Computed mean nearest-neighbour distance and density across crystals of space group P4/mmm

For this table we calculated the mean nearest-neighbour distance and density of 12 crystals of space group P4/mmm, using LDA as implemented in VASP 6.6.1. The mean atomic mass column needs no calculation of its own, since the formula fixes it.

| crystal | mean nearest-neighbour distance (Å) | mean atomic mass (u) | density (g/cm³) |
|---|---|---|---|
| MgNbPt2 | 2.75 | 126.8 | 13.75 |
| NiCu | 2.44 | 61.1 | 9.72 |
| Fe2Ni4SiGe | 2.44 | 55.9 | 8.74 |
| In4CuPd | 2.69 | 104.9 | 8.59 |
| LiNiCu2 | 2.45 | 48.2 | 7.56 |
| Sr2HfTiO6 | 2.12 | 49.8 | 6.62 |
| CsCd4As3 | 2.82 | 100.9 | 6.51 |
| BaSrNb2O6 | 2.17 | 50.7 | 6.47 |
| ZrGe2SnO6 | 2.17 | 45.1 | 5.76 |
| Sr2ZrMnO6 | 2.07 | 41.7 | 5.65 |
| Ca2ScBiO6 | 2.14 | 43.0 | 5.32 |
| KNaH2 | 2.58 | 16.0 | 1.55 |

If you sort by density, MgNbPt2 comes out on top with 13.75 g/cm³, while KNaH2 sits at the bottom with 1.55 g/cm³. There is a general trend in the table for the density to be higher where the mean atomic mass is higher. An example that goes the other way: the mean atomic mass of In4CuPd (104.9 u) is higher than that of NiCu (61.1 u), and still In4CuPd has a lower density, 8.59 g/cm³ compared with 9.72 g/cm³. For In4CuPd, the volume per atom is 20.3 Å³, compared with 10.4 Å³ for NiCu. This extra room more than makes up for the heavier atoms, so In4CuPd ends up the less dense crystal.